Crystals that contain germanium: elastic constant C13 and mean nearest-neighbour distance

The table lists the elastic constant C13 and mean nearest-neighbour distance of 7 crystals that contain germanium, calculated with LDA in CP2K.

\begin{tabular}{lrrr}
\hline
crystal & structure & C13 (GPa) & mean nearest-neighbour distance (Å) \\
\hline
Fe3Ge2 & P-6m2 & 83.5 & 2.32 \\
SiGe2Pb & P-4m2 & 42.2 & 2.47 \\
Ge4Sn & I-4m2 & 42.0 & 2.49 \\
Ge7C & P3m1 & 33.8 & 2.24 \\
Ge2Sb2Se5 & P-3m1 & 31.9 & 2.77 \\
GeBi2Se4 & R3m & 23.0 & 2.80 \\
GaGeTe3 & P-31m & 11.8 & 2.58 \\
\hline
\end{tabular}

The elastic constant C13 tends to fall as the mean nearest-neighbour distance rises across the table. Contrary to this tendency, the elastic constant C13 of SiGe2Pb (42.2 GPa) is higher than that of Ge7C (33.8 GPa), even though the mean nearest-neighbour distance of SiGe2Pb (2.47 Å) is larger than that of Ge7C (2.24 Å). The mean nearest-neighbour distance ranges from 2.24 Å for Ge7C to 2.80 Å for GeBi2Se4.